**The maximum shift of a host atom, outward shift of the neighbours and defect formation energy of zinc vacancies**

The table below lists the maximum shift of a host atom, outward shift of the neighbours and defect formation energy of 11 zinc vacancies, as calculated with PET-OMAD-S in UPET.

```
crystal,crystal structure,defect,max. shift of a host atom (Å),mean outward shift of neighbours (Å),defect formation energy (eV)
Ti2ZnSn,Pmmm,"Zn vacancy, cell of 31 atoms",0.0,-0.006,2.0
HfZn2,cubic Laves,"Zn vacancy, cell of 23 atoms",0.1,-0.080,1.9
MgZn2,cubic Laves,"Zn vacancy, cell of 23 atoms",0.1,-0.085,0.3
ZnCuS2,P-4m2,"Zn vacancy, cell of 31 atoms",0.1,-0.109,3.3
Zn2Cd2SeS3,P3m1,"Zn vacancy (next to 3 S and 1 Se), cell of 31 atoms",0.2,-0.070,3.2
ZnTe,P6_3mc,"Zn vacancy (site 1 of 3), cell of 35 atoms",0.2,-0.183,1.3
Zn7HgSe2S6,Cm,"Zn vacancy (site 5 of 7), cell of 31 atoms",0.3,-0.123,3.3
Zn6TeSe3S2,P3m1,"Zn vacancy (site 5 of 6), cell of 35 atoms",0.3,-0.242,1.5
ZnHg2Te3,C2,"Zn vacancy, cell of 23 atoms",0.3,-0.204,1.5
Zn5Cd5Te8S2,Cm,"Zn vacancy (site 5 of 5), cell of 39 atoms",0.4,-0.200,1.9
HgZnTe2,P6_3mc,"Zn vacancy, cell of 31 atoms",0.4,-0.186,1.7
```

On the whole, the maximum shift of a host atom is smaller where the outward shift of the neighbours is larger, though the tendency is not without exceptions. The tendency has exceptions. One is the Zn vacancy in Zn2Cd2SeS3, which has a larger outward shift of the neighbours than the Zn vacancy in ZnCuS2 (-0.070 Å against -0.109 Å) but a maximum shift of a host atom of 0.2 Å, larger than the 0.1 Å of the Zn vacancy in ZnCuS2. Likewise, the Zn vacancy in HgZnTe2 and the Zn vacancy in Zn6TeSe3S2 do not follow the pattern. The outward shift of the neighbours of the Zn vacancy in HgZnTe2 is larger than that of the Zn vacancy in Zn6TeSe3S2 (-0.186 Å and -0.242 Å respectively), whereas its maximum shift of a host atom is larger (0.4 Å against 0.3 Å).